### Comparison of point defects in crystals that contain scandium by maximum gap near the Fermi level, maximum atomic spin moment and defect formation energy

We calculated the maximum gap near the Fermi level, maximum atomic spin moment and defect formation energy for 8 point defects in crystals that contain scandium using PBEsol in SIESTA, and the results are gathered in the table.

```
crystal,crystal structure,defect,max. gap near the Fermi level (eV),max. spin moment of an atom (μB),defect formation energy (eV)
LaScO3,Pnma,"La vacancy, cell of 39 atoms",4.0,0.361,12.75
ScInO3,R32,"In vacancy, cell of 39 atoms",2.7,0.500,8.29
ScInN2,P3m1,"In vacancy, cell of 35 atoms",1.1,0.660,6.69
ScZnAlO4,R3m,"Zn vacancy, cell of 27 atoms",3.6,0.453,6.39
ScGaIn2N4,P3m1,"In vacancy (site 1 of 2), cell of 31 atoms",0.3,0.737,6.37
ScAl3In2N6,P31m,"In vacancy, cell of 35 atoms",1.5,0.700,6.07
ScNbO4,P2/c,"Sc-on-Nb antisite, cell of 24 atoms",3.3,0.336,3.24
LuScSi2O7,C2,"H interstitial, cell of 34 atoms",4.8,0.265,2.59
```

As a rough rule in this set, the larger the maximum gap near the Fermi level, the smaller the maximum atomic spin moment, with some pairs breaking the pattern. The trend does not hold for the La vacancy in LaScO3 compared with the Sc-on-Nb antisite in ScNbO4. Although the La vacancy in LaScO3 has the larger maximum gap near the Fermi level, 4.0 eV against 3.3 eV, its maximum atomic spin moment of 0.361 μB is larger than the 0.336 μB of the Sc-on-Nb antisite in ScNbO4. Of all entries, the H interstitial in LuScSi2O7 has the largest maximum gap near the Fermi level (4.8 eV) and the In vacancy in ScGaIn2N4 has the smallest maximum gap near the Fermi level (0.3 eV). A mean maximum gap near the Fermi level of 3.7 eV is found for the 5 crystals that contain oxygen, against 1.0 eV for the remaining ones. For the defect energies, the defects are neutral and the reference for exchanged atoms is the pure elements.